This entry records the effective hole mass and band gap of 7 crystals of space group Amm2. The values came from PBEsol calculations run in VASP 6.6.1. The crystal structures had been relaxed with PBE before these calculations. The mean atomic mass was added from the formula and did not come from the calculations.

```
crystal       hole mass (mₑ)  mean atomic mass (u)  band gap (eV)
Ba3ZrSnPbO9             1.15                    65            0.7
MgV2SiO8                2.52                    24            0.8
Ga4Tl4TeSe6S            0.70                   108            0.5
ScInN2                  0.66                    47            0.8
KScTi2O6                1.71                    28            2.5
Ga4Au4TeSe6S            0.64                   106            0.6
MgV2GeO8                1.64                    27            0.7
```

At the top of the range for effective hole mass stood MgV2SiO8 with 2.52 mₑ, and at the bottom stood Ga4Au4TeSe6S with 0.64 mₑ. The table showed a tendency for the mean atomic mass to be lower in crystals whose effective hole mass was larger. Against this tendency, the mean atomic mass of Ba3ZrSnPbO9 (65 u) was higher than that of ScInN2 (47 u), even though Ba3ZrSnPbO9 had the larger effective hole mass (1.15 mₑ against 0.66 mₑ). Mean effective hole mass: 1.75 mₑ for the 4 crystals that contain oxygen, 0.67 mₑ for the others.